Table of maximum shift of a host atom and density of states near the Fermi level for point defects in crystals that contain tungsten

Here we collect 10 point defects in crystals that contain tungsten. For each, the maximum shift of a host atom and density of states near the Fermi level were calculated with r2SCAN, using the unnamed plane-wave code.

```
crystal    crystal structure                                                     defect  max. shift of a host atom (Å)  DOS within 0.4 eV of the Fermi level (states/eV per atom)
WSiGe                   C2/m                        Si-on-Ge antisite, cell of 36 atoms                           0.03                                                      0.152
Ti3WC4                  R-3m           W-on-Ti antisite (site 2 of 2), cell of 32 atoms                           0.03                                                      0.299
NbAl6W                P4/mmm  Al vacancy (next to 8 Al, 2 Nb and 2 W), cell of 31 atoms                           0.13                                                      0.213
WP2                     C2/m                           W interstitial, cell of 37 atoms                           0.37                                                      0.346
Ta2W2CN3                Cmm2                         W-on-Ta antisite, cell of 32 atoms                           0.02                                                      0.274
Nb2W3                   Fmmm                 W vacancy (14-fold site), cell of 34 atoms                           0.07                                                      0.620
WB                  I4_1/amd                           O interstitial, cell of 33 atoms                           0.18                                                      0.285
TaW2Mo2C5               P3m1                           H interstitial, cell of 41 atoms                           0.04                                                      0.254
W4Mo3                 I4/mmm                 W vacancy (next to 8 Mo), cell of 34 atoms                           0.02                                                      0.519
W2B                   I4/mcm                                W vacancy, cell of 23 atoms                           0.11                                                      0.459
```

The W vacancy in Nb2W3 has the highest density of states near the Fermi level of the table, 0.620 states/eV per atom. At the other end is the Si-on-Ge antisite in WSiGe, with 0.152 states/eV per atom. Knowing the maximum shift of a host atom of a crystal here tells us little about its density of states near the Fermi level.